## Crystals of space group P3m1: net spin moment per atom, degree of spin polarisation near the Fermi level and density of states near the Fermi level

Calculated values of net spin moment per atom, degree of spin polarisation near the Fermi level and density of states near the Fermi level for 6 crystals of space group P3m1 follow. Method: vdW-DF-C09, program: SIESTA. Before the calculations, each structure was relaxed using PBE+D3(BJ). The column of mean atomic mass was taken from the formulas, not computed.

| crystal | net moment per atom (μB) | degree of spin polarisation (%) | mean atomic mass (u) | DOS within 0.2 eV of the Fermi level (states/eV per atom) |
|---|---|---|---|---|
| VReTeS3 | 0.11 | 27 | 76.8 | 0.72 |
| V2Se3S | 0.25 | 36 | 61.8 | 0.57 |
| TaReSeS3 | 0.02 | 4 | 90.4 | 0.73 |
| V2SeS3 | 0.24 | 26 | 46.2 | 0.54 |
| ReWSeS3 | 0.06 | 7 | 90.9 | 0.53 |
| TaReSe2S2 | 0.02 | 4 | 98.2 | 0.73 |

A higher degree of spin polarisation near the Fermi level tends to go with a larger net spin moment per atom in this set. VReTeS3 and V2SeS3 go against this: VReTeS3 has the higher degree of spin polarisation near the Fermi level (27 % against 26 %), yet its net spin moment per atom is smaller, 0.11 μB against 0.24 μB. For the remaining entries the mean degree of spin polarisation near the Fermi level is 5 %, against 30 % for the 3 that contain vanadium.